Below are MACE-MPA-0 values of outward shift of the neighbours and maximum shift of a host atom for 17 point defects in crystals that contain oxygen, all calculated with MACE.

```
crystal      crystal structure                                                               defect  mean outward shift of neighbours (Å)  max. shift of a host atom (Å)
Mg3Zn2O5                  R-3m                           O vacancy (next to 6 Mg), cell of 39 atoms                                  0.02                           0.03
Mg3Zn2CdO6                  Cm                    Mg-on-Zn antisite (site 2 of 2), cell of 36 atoms                                 -0.02                           0.03
TiRuO4                 P-42_1m                                  Ti-on-Ru antisite, cell of 24 atoms                                 -0.02                           0.08
HfO2                    P2_1/c                            O vacancy (4-fold site), cell of 23 atoms                                  0.05                           0.11
Ba3MgTaNbO9               P3m1                           Ba vacancy (site 3 of 3), cell of 29 atoms                                  0.04                           0.11
Ba2ZrHfO6               P4/mmm                           O vacancy (next to 2 Hf), cell of 29 atoms                                  0.12                           0.12
Mg6ZnCdO8               P4/mmm                    Cd-on-Mg antisite (site 1 of 3), cell of 32 atoms                                  0.12                           0.13
MgNiO2                    R-3m                                          O vacancy, cell of 27 atoms                                  0.10                           0.14
KTaO3                   P4/mmm  Ta vacancy, −1% biaxial strain in the (001) plane, cell of 29 atoms                                  0.10                           0.18
Li2ZrTeO6                   R3                                  Zr-on-Te antisite, cell of 40 atoms                                  0.14                           0.21
SiGeO4                P2_12_12                                         Si vacancy, cell of 23 atoms                                  0.11                           0.22
Ba2NbSnO6               P4/mmm                           O vacancy (next to 2 Sn), cell of 29 atoms                                 -0.24                           0.24
Al2Ga2SiO8                C2/m                  O vacancy (next to 1 Al and 3 Ga), cell of 38 atoms                                 -0.04                           0.27
MgZn5O6                   P3m1                            O vacancy (site 2 of 6), cell of 35 atoms                                 -0.25                           0.31
Ti3WO8                    Cmmm                           Ti vacancy (site 1 of 2), cell of 23 atoms                                  0.21                           0.33
ZnAl2O4                 spinel                                          O vacancy, cell of 27 atoms                                 -0.09                           0.55
In2SiGeO7                   Cm                            O vacancy (site 2 of 5), cell of 32 atoms                                 -0.21                           0.63
```

Compared across the table, outward shift of the neighbours and maximum shift of a host atom follow no evident pattern. For the 3 crystals that contain silicon, the mean maximum shift of a host atom comes to 0.37 Å. The other crystals average 0.18 Å.